## Calculated formation energy, lattice parameter a and minimum direct gap of crystals of space group Pmm2 that contain tellurium

Below are formation energy, lattice parameter a and minimum direct gap for 8 crystals of space group Pmm2 that contain tellurium. These are calculated values, obtained with rev-vdW-DF2 in VASP. Mean atomic mass comes from the chemical formula, not from the calculations.

```
crystal,mean atomic mass (u),formation energy (eV/atom),a (Å),minimum direct gap (eV)
Pb4TeSe2S,143.3,-0.5204,4.40,0.15
W3MoTe8,139.0,-0.1038,3.54,0.82
NbReW2Te8,139.0,-0.1493,3.55,0.66
Pb4TeSeS2,137.4,-0.4877,4.28,0.44
WMo3Te8,124.4,-0.2057,3.53,0.81
W3MoTe2Se6,114.7,-0.4455,3.36,0.87
Sn4TeSeS2,93.2,-0.4324,4.27,0.40
Ge4TeSeS2,70.2,-0.2050,4.01,0.46
```

The largest minimum direct gap is found for W3MoTe2Se6, with 0.87 eV. The smallest is found for Pb4TeSe2S, with 0.15 eV. The lattice parameter a and the minimum direct gap tend to move in opposite directions in this table. The tendency does not hold for W3MoTe8 and WMo3Te8. Here W3MoTe8 has the larger lattice parameter a, 3.54 Å against 3.53 Å, but a larger minimum direct gap, 0.82 eV against 0.81 eV. Of the crystals listed, 4 contain sulfur. Their mean minimum direct gap is 0.36 eV, against 0.79 eV for the others.